Change in volume per atom, distance to the site's neighbours and gap between filled and empty levels for a set of sulfur-doped crystals that contain tellurium

Listed are 7 sulfur-doped crystals that contain tellurium and their change in volume per atom, distance to the site's neighbours and gap between filled and empty levels. The calculations used PBEsol and were carried out in VASP 6.6.1.

| crystal | crystal structure | defect | change in volume (%) | mean distance to neighbours (Å) | gap between filled and empty levels (eV) |
|---|---|---|---|---|---|
| Hg4Te3Se | P-43m | S-doped, cell of 32 atoms | -0.72 | 2.598 | 0.00 |
| GeSnTeSe | R3m | S-doped, cell of 28 atoms | -1.66 | 2.518 | 0.30 |
| Cd3HgTe4 | P-43m | S-doped, cell of 32 atoms | -1.87 | 2.577 | 0.22 |
| Mg2TeSe | Pmn2_1 | S-doped, cell of 32 atoms | -2.43 | 2.476 | 1.98 |
| SrHfSb2Te2 | Pmm2 | S-doped, −0.75% biaxial strain in the (100) plane, cell of 24 atoms | -0.89 | 3.403 | 0.00 |
| MgCdTe2 | P3m1 | S-doped, cell of 36 atoms | -1.90 | 2.554 | 1.01 |
| CdHg4Te5 | R3m | S-doped, cell of 30 atoms | -1.95 | 2.598 | 0.00 |

There is a broad trend in the table. A larger gap between filled and empty levels tends to go with a smaller distance to the site's neighbours, though not in every case. Not every crystal fits. S-doped MgCdTe2 has the larger gap between filled and empty levels (1.01 eV, against 0.30 eV for S-doped GeSnTeSe) but the larger distance to the site's neighbours (2.554 Å, against 2.518 Å). Taken as a group, the 3 crystals that contain mercury have a mean gap between filled and empty levels of 0.07 eV. The remaining crystals have a mean of 0.82 eV.